The 6 crystals of space group P4/mmm that contain arsenic below are listed with their minimum optical phonon frequency and lattice parameter a, computed by PBE in SIESTA 5.4.2.

| crystal | min. optical phonon at Γ (cm⁻¹) | a (Å) |
|---|---|---|
| InNi6As | 117 | 3.686 |
| Cu6AsP | 90 | 3.706 |
| Li6AsP | 62 | 3.927 |
| Mg2AsH | 106 | 4.290 |
| YCd4AsO4 | 50 | 4.695 |
| Ca2AsH | 38 | 4.774 |

No crystal in the table exceeds Ca2AsH in lattice parameter a (4.774 Å), and none falls below InNi6As (3.686 Å). The table shows a broad inverse relation between lattice parameter a and minimum optical phonon frequency: a larger lattice parameter a usually accompanies a lower minimum optical phonon frequency. An exception is Mg2AsH: its lattice parameter a is larger than that of Cu6AsP (4.290 Å against 3.706 Å), yet its minimum optical phonon frequency is higher (106 cm⁻¹ against 90 cm⁻¹).